## The maximum atomic spin moment and band gap of sheets that contain tellurium as calculated

The table below lists the maximum atomic spin moment and band gap of 10 sheets that contain tellurium, as I calculated them with LDA in CP2K. For the structures I relied on a prior relaxation with PBE+D3(BJ).

| crystal | form | max. spin moment of an atom (μB) | band gap (eV) |
|---|---|---|---|
| CrSiTe3 | 2 layers | 3.5 | 0.480 |
| Mn4TeSe3 | single layer | 1.7 | 0.000 |
| VTeSe | 4 layers | 1.1 | 0.000 |
| VTe2 | 2 layers | 0.0 | 0.000 |
| CrMoGe2Te6 | 2 layers | 0.0 | 0.000 |
| MnBi2Te4 | parallel, Te over Bi | 4.6 | 0.452 |
| MnInBiTe4 | single layer | 4.5 | 0.000 |
| ZrVTe2Se2 | single layer | 1.6 | 0.000 |
| MnBiSbTe4 | single layer | 4.6 | 0.521 |
| CrGeTe3 | 2 layers | 3.5 | 0.284 |

As a rule, the maximum atomic spin moment and the band gap rise together in this table, though not in every case. I note MnInBiTe4 and CrSiTe3 as one departure from the rule. The maximum atomic spin moment of MnInBiTe4 (4.5 μB) is larger than that of CrSiTe3 (3.5 μB), and still its band gap, 0.000 eV, is smaller than 0.480 eV. The 3 crystals that contain bismuth have a mean maximum atomic spin moment of 4.6 μB, the others one of 1.6 μB.